Here are calculated maximum shift of a host atom and outward shift of the neighbours for 9 antimony vacancies. The calculations were done with MACE-MPA-0 in MACE.

```
crystal      crystal structure                                                defect  max. shift of a host atom (Å)  mean outward shift of neighbours (Å)
AlGa2SbP2                 P3m1                          Sb vacancy, cell of 23 atoms                            0.6                                −0.370
Ga6Sb2AsP3                  C2                          Sb vacancy, cell of 47 atoms                            0.7                                −0.582
PtSb                 NiAs type                          Sb vacancy, cell of 31 atoms                            0.1                                 0.128
Al2Ga4InSb7                 Cm            Sb vacancy (site 2 of 7), cell of 27 atoms                            1.2                                −0.567
MnCoSb6                   C2/m            Sb vacancy (site 1 of 4), cell of 31 atoms                            0.3                                 0.106
Co2Sb                   P4/nmm                          Sb vacancy, cell of 23 atoms                            0.1                                −0.038
Al2Ga3Sb4As                R3m            Sb vacancy (site 3 of 4), cell of 29 atoms                            1.5                                −0.371
GaAlSb2                    R3m  Sb vacancy (next to 3 Al and 1 Ga), cell of 27 atoms                            0.7                                −0.633
GaSb3Te2Se4                  –     Sb vacancy (site 1 of 3), sheet, cell of 19 atoms                            0.3                                −0.002
```

I see a general tendency for a larger maximum shift of a host atom to go with a smaller outward shift of the neighbours. One case against the trend: for the Sb vacancy in Al2Ga3Sb4As the maximum shift of a host atom is 1.5 Å and the outward shift of the neighbours is −0.371 Å, for the Sb vacancy in GaAlSb2 the maximum shift of a host atom is 0.7 Å and the outward shift of the neighbours is −0.633 Å. The larger maximum shift of a host atom here comes with the larger outward shift of the neighbours. I also found the Sb vacancy in MnCoSb6 and the Sb vacancy in Co2Sb going against it. With 0.3 Å against 0.1 Å, the Sb vacancy in MnCoSb6 has a larger maximum shift of a host atom than the Sb vacancy in Co2Sb, while its outward shift of the neighbours of 0.106 Å is larger than that of the Sb vacancy in Co2Sb, which is −0.038 Å.